This section turns to 21 nitrogen-doped crystals, whose distance to the site's neighbours, substitution energy, maximum gap near the Fermi level and change in volume per atom were computed with PBE as implemented in VASP 6.6.1 and are listed in the table that follows.

| crystal | crystal structure | defect | mean distance to neighbours (Å) | substitution energy (eV) | max. gap near the Fermi level (eV) | change in volume (%) |
|---|---|---|---|---|---|---|
| Cu2O | Pn-3m | N-doped, cell of 24 atoms | 1.82 | 2.481 | 0.47 | -0.605 |
| Ba2ZnMoO6 | Fm-3m | N-doped, cell of 40 atoms | 1.93 | 4.847 | 1.75 | 0.503 |
| Mg3Zn2CdO6 | P3m1 | N-doped, cell of 36 atoms | 2.02 | 4.408 | 1.04 | -0.328 |
| Si2SnC3 | Imm2 | N-doped, cell of 30 atoms | 1.84 | -0.598 | 1.01 | -0.630 |
| Sr2TaGaO6 | I4/m | N-doped, cell of 40 atoms | 1.99 | 5.264 | 3.45 | 0.548 |
| MgSeO | R3 | N-doped, cell of 24 atoms | 2.04 | 3.791 | 0.91 | 0.598 |
| Cs4SnS4 | P-43m | N-doped, cell of 36 atoms | 2.07 | 4.123 | 1.22 | 2.325 |
| ZrHf3O8 | Pmm2 | N-doped, cell of 24 atoms | 2.08 | 5.559 | 2.94 | 0.725 |
| YNbO4 | P2/c | N-doped, cell of 24 atoms | 1.98 | 5.110 | 2.08 | 0.708 |
| Al2CuAgO4 | P-6m2 | N-doped, cell of 32 atoms | 1.90 | 4.610 | 1.19 | 0.409 |
| TiO2 | P4_2/mnm | N-doped, cell of 24 atoms | 2.01 | 4.935 | 1.10 | 0.689 |
| Mg2Se3C2O3 | C2 | N-doped, cell of 30 atoms | 1.25 | 3.304 | 1.41 | 0.643 |
| MgAl2O4 | R3m | N-doped, cell of 28 atoms | 1.99 | 6.012 | 3.22 | 0.971 |
| Zr3HfO8 | I-42m | N-doped, cell of 24 atoms | 2.08 | 5.520 | 2.74 | 0.625 |
| MgZnO2 | R-3m | N-doped, cell of 32 atoms | 2.14 | 5.004 | 1.55 | 0.389 |
| Zn2CdS3 | R3 | N-doped, cell of 24 atoms | 2.04 | 3.513 | 1.41 | -3.973 |
| SiO2 | P3_121 | N-doped, cell of 27 atoms | 1.71 | 5.200 | 3.88 | 1.046 |
| Mg2Zn3O5 | C2/m | N-doped, cell of 30 atoms | 2.12 | 4.866 | 1.43 | 0.172 |
| MgO | I4/mmm | N-doped, −1.2% biaxial strain in the (001) plane, cell of 32 atoms | 2.14 | 6.024 | 3.62 | 0.674 |
| ZrCd2O4 | spinel | N-doped, cell of 28 atoms | 2.10 | 4.985 | 1.40 | 0.339 |
| HfSnO4 | Cmmm | N-doped, cell of 24 atoms | 2.15 | 5.074 | 0.98 | 0.763 |

The substitution energy and the maximum gap near the Fermi level broadly move together in this set, so that crystals with a higher substitution energy mostly show a larger maximum gap near the Fermi level as well. An exception can be seen in N-doped HfSnO4 compared with N-doped Mg2Se3C2O3, since N-doped HfSnO4 has a higher substitution energy (5.074 eV as opposed to 3.304 eV) but a smaller maximum gap near the Fermi level (0.98 eV as opposed to 1.41 eV).